Worked example with oxygen vacancies and their maximum shift of a host atom and outward shift of the neighbours

For this exercise we took 15 oxygen vacancies and calculated their maximum shift of a host atom and outward shift of the neighbours with PBE, using VASP. The results are in the table.

```
crystal     crystal structure                                                              defect  max. shift of a host atom (Å)  mean outward shift of neighbours (Å)
BAsO4                     I-4                                         O vacancy, cell of 29 atoms                           0.46                                  0.45
BiSbAs2O10                P-1                           O vacancy (site 2 of 5), cell of 27 atoms                           0.21                                 -0.19
HfSiO4                  I-4m2  O vacancy, +1% biaxial strain in the (001) plane, cell of 23 atoms                           0.32                                 -0.32
MgZn5O6                    R3                           O vacancy (site 1 of 4), cell of 23 atoms                           0.27                                 -0.15
Mg2Zn3CdO6                 Cm                           O vacancy (site 6 of 6), cell of 23 atoms                           0.14                                 -0.04
LiTiFeO4                 Imm2                           O vacancy (site 3 of 4), cell of 27 atoms                           2.22                                  0.03
Hf2TiSiO8                Cmm2                           O vacancy (site 2 of 4), cell of 23 atoms                           0.47                                  0.32
Cs3ScV2O8               P-3m1                           O vacancy (2-fold site), cell of 27 atoms                           0.22                                  0.22
Ba2NiMoO6               Fm-3m                                         O vacancy, cell of 29 atoms                           0.27                                  0.10
ZnCdO2                   P3m1                 O vacancy (next to 3 Cd and 1 Zn), cell of 35 atoms                           0.32                                 -0.18
CdFeO2                   R-3m                                         O vacancy, cell of 27 atoms                           0.28                                 -0.27
ZrTi3O8                    P1                           O vacancy (site 8 of 8), cell of 23 atoms                           0.35                                 -0.11
HfSnO4                 Pmn2_1                          O vacancy (next to 3 Sn), cell of 23 atoms                           0.21                                 -0.03
La2TiZnO6                 R-3                                         O vacancy, cell of 29 atoms                           0.65                                 -0.18
Li2V3MnO8                 R3m                  O vacancy (next to 1 Mn and 3 V), cell of 27 atoms                           0.09                                 -0.02
```

Of all the crystals, the O vacancy in BAsO4 had the largest outward shift of the neighbours (0.45 Å), while the O vacancy in HfSiO4 had the smallest (-0.32 Å). Sorting the crystals by maximum shift of a host atom did not put the outward shift of the neighbours in any clear order.